Crystals that contain chlorine compared by formation energy and density

For 7 crystals that contain chlorine we tabulate the formation energy and density. These are computed results, obtained with PET-MAD-S 1.6 using UPET.

| crystal | structure | formation energy (eV/atom) | density (g/cm³) |
|---|---|---|---|
| Li6MgCl8 | Fm-3m | -2.0998 | 2.140 |
| Cs4SnPCl3 | P-6m2 | -1.3694 | 3.120 |
| Na2PbClF6 | Fm-3m | -1.8411 | 3.159 |
| InCl | Cmcm | -0.9827 | 4.273 |
| Cd4AsPCl2 | Pm | -0.5219 | 4.558 |
| ZrBrCl | P4/nmm | -1.0630 | 4.986 |
| BaSnNCl | R3m | -0.9457 | 4.997 |

The density and the formation energy tend to rise together: a higher density mostly goes with a higher formation energy. Compare Na2PbClF6 with Cs4SnPCl3. The density is 3.159 g/cm³ for Na2PbClF6 and 3.120 g/cm³ for Cs4SnPCl3, so Na2PbClF6 has the higher density, but its formation energy is lower: -1.8411 eV/atom against -1.3694 eV/atom.

Bear in mind that such calculations say nothing about whether each of these crystals can be made. Some are known only on paper.